**A comparison of maximum zone-centre phonon frequency without LO shift, volume per atom and density across crystals of space group R3m**

This table summarises the maximum zone-centre phonon frequency without LO shift, volume per atom and density of 8 crystals of space group R3m. The values are not measured but were calculated with PET-OMAD-S in UPET 0.3.1. Unlike the other quantities, the mean atomic mass is not calculated but derived from the chemical formula.

```
crystal      max. phonon at Γ, no LO shift (cm⁻¹)  volume per atom (Å³)  density (g/cm³)  mean atomic mass (u)
HgPbTeSe                                    147.7                 36.92            6.909                 153.6
ZnHg6Te6Se                                  180.0                 32.87            7.627                 151.0
ZnAlSbTe                                    319.0                 28.57            4.966                  85.4
Ga5Sb4P                                     335.1                 26.73            5.383                  86.7
Al2Cu4Pt                                    344.9                 13.13            9.095                  71.9
Ga3Sb4As2P5                                 349.0                 27.17            4.369                  71.5
K4ZnAsP                                     396.6                 34.31            2.265                  46.8
In3B2N5                                    1229.8                 11.57            6.257                  43.6
```

At the extremes of the table are In3B2N5, whose maximum zone-centre phonon frequency without LO shift of 1229.8 cm⁻¹ is the highest maximum zone-centre phonon frequency without LO shift listed, and HgPbTeSe, whose maximum zone-centre phonon frequency without LO shift of 147.7 cm⁻¹ is the lowest maximum zone-centre phonon frequency without LO shift. In general, the maximum zone-centre phonon frequency without LO shift decreases as the mean atomic mass increases, although the correspondence is not strict. One departure concerns Ga5Sb4P and ZnAlSbTe. With a mean atomic mass of 86.7 u, Ga5Sb4P exceeds ZnAlSbTe (85.4 u), while its maximum zone-centre phonon frequency without LO shift, at 335.1 cm⁻¹, is higher than that of ZnAlSbTe, at 319.0 cm⁻¹.